### The maximum instantaneous d-shell moment and quasiparticle mass enhancement of crystals of space group R-3c

The following data cover 9 crystals of space group R-3c. Their maximum instantaneous d-shell moment and quasiparticle mass enhancement were calculated with PBEsol+DMFT, using w2dynamics. All crystal structures were relaxed beforehand with r2SCAN. DMFT describes the paramagnet at 600 K. The mean atomic mass is not a calculated result but follows from the formula.

\begin{tabular}{lrrr}
\hline
crystal & max. instantaneous moment of a d shell (μB) & mass enhancement & mean atomic mass (u) \\
\hline
LaNiO3 & 1.34 & 2.63 & 49 \\
V2O3 & 2.06 & 4.89 & 30 \\
SrNbO3 & 1.50 & 1.22 & 46 \\
Co3C & 1.52 & 1.89 & 47 \\
Ni2CuSn3 & 0.97 & 1.17 & 90 \\
Mo2O3 & 1.63 & 1.14 & 48 \\
Fe2S3 & 1.67 & 1.44 & 42 \\
NiBiO3 & 1.37 & 2.58 & 63 \\
Ni3C & 1.05 & 1.35 & 47 \\
\hline
\end{tabular}

Crystals with a larger maximum instantaneous d-shell moment tend to have a lower mean atomic mass. Compare Mo2O3 with SrNbO3: the maximum instantaneous d-shell moment is 1.63 μB for Mo2O3 and 1.50 μB for SrNbO3, so larger for Mo2O3, whereas the mean atomic mass of Mo2O3, 48 u, is higher than that of SrNbO3, 46 u.

The largest maximum instantaneous d-shell moment in the table belongs to V2O3, at 2.06 μB, and the smallest to Ni2CuSn3, at 0.97 μB. Of the crystals listed, 4 contain nickel. Their mean maximum instantaneous d-shell moment is 1.18 μB, compared with 1.68 μB for the others.